## Table of Fermi velocity and density of states near the Fermi level for crystals that contain palladium

The table lists the Fermi velocity and density of states near the Fermi level of 19 crystals that contain palladium, calculated with r2SCAN in GPAW. The structures used here come from an earlier relaxation with PBE. Note on the mass column: these values follow from the formulas and are not calculated results.

```
crystal,mean Fermi velocity (×10⁵ m/s),DOS within 0.2 eV of the Fermi level (states/eV per atom),mean atomic mass (u)
InAgAuPd (P3m1),9.355,0.32,131.52
PdSi (P4/nmm),7.466,0.23,67.25
Ta2AuPd (Pmmm),5.809,0.57,166.32
Ni3Pd (P-6m2),2.147,1.75,70.62
PdPtAsI (P3m1),3.474,0.61,125.83
NiPd (R-3m),5.140,0.53,82.56
Li2AlPd (F-43m),8.872,0.35,36.82
YZnAlPd (F-43m),6.331,0.38,71.92
PdTe2 (CdI2 type),6.213,0.47,120.54
MnCoNiPd (Pmm2),4.449,0.52,69.75
ScInPd2 (Heusler),6.829,0.48,93.15
Au2Pd (I4/mmm),8.432,0.37,166.79
Fe2PdPt (P4/mmm),5.205,0.61,103.30
InCuAgPd (P3m1),8.837,0.32,98.16
AlPd (CsCl type),10.935,0.30,66.70
PdPt2 (CdI2 type),3.469,1.79,165.53
Mg2PdPt (Heusler),8.132,0.35,87.53
Fe2CoPd (P4/mmm),5.265,0.40,69.26
FePd (CsCl type),3.485,1.11,81.13
```

- The highest Fermi velocity belongs to AlPd, at 10.935 ×10⁵ m/s. The lowest Fermi velocity belongs to Ni3Pd, at 2.147 ×10⁵ m/s.
- On the whole, the density of states near the Fermi level and the Fermi velocity move in opposite directions: where the density of states near the Fermi level is higher, the Fermi velocity is mostly lower.
- An exception can be seen in Li2AlPd and PdSi. With a density of states near the Fermi level of 0.35 states/eV per atom against 0.23 states/eV per atom, Li2AlPd has the higher density of states near the Fermi level, and still its Fermi velocity is higher: 8.872 ×10⁵ m/s against 7.466 ×10⁵ m/s for PdSi.
- The 3 crystals that contain aluminium have a mean Fermi velocity of 8.713 ×10⁵ m/s. For the others, the mean is 5.857 ×10⁵ m/s.